Calculated maximum zone-centre phonon frequency without LO shift and lattice parameter c of crystals of space group P-4m2 that contain oxygen

Calculated values of the maximum zone-centre phonon frequency without LO shift and lattice parameter c are reported for 9 crystals of space group P-4m2 that contain oxygen. CP2K was used throughout, with PBEsol as the method.

| crystal | max. phonon at Γ, no LO shift (cm⁻¹) | c (Å) |
|---|---|---|
| NbAlO4 | 745.17 | 5.12 |
| YNbO4 | 655.08 | 5.35 |
| ScNbO4 | 678.46 | 5.16 |
| LaTaO4 | 651.81 | 5.72 |
| YTaO4 | 670.29 | 5.34 |
| LuNbO4 | 658.81 | 5.30 |
| ZrHfO4 | 665.06 | 5.15 |
| HfGeO4 | 733.17 | 5.32 |
| LuTaO4 | 675.11 | 5.29 |

A tendency for the maximum zone-centre phonon frequency without LO shift to be lower in crystals whose lattice parameter c is larger can be seen in the table. An exception is found for HfGeO4 and ZrHfO4. The lattice parameter c of HfGeO4 is larger (5.32 Å against 5.15 Å), yet its maximum zone-centre phonon frequency without LO shift is higher (733.17 cm⁻¹ against 665.06 cm⁻¹). Another deviation is observed for YTaO4, whose lattice parameter c is larger than that of LuNbO4 (5.34 Å versus 5.30 Å). Nevertheless, the maximum zone-centre phonon frequency without LO shift obtained for YTaO4, 670.29 cm⁻¹, is higher than the 658.81 cm⁻¹ found for LuNbO4. Among the crystals considered, NbAlO4 has the highest maximum zone-centre phonon frequency without LO shift, at 745.17 cm⁻¹, while the lowest maximum zone-centre phonon frequency without LO shift, 651.81 cm⁻¹, is obtained for LaTaO4.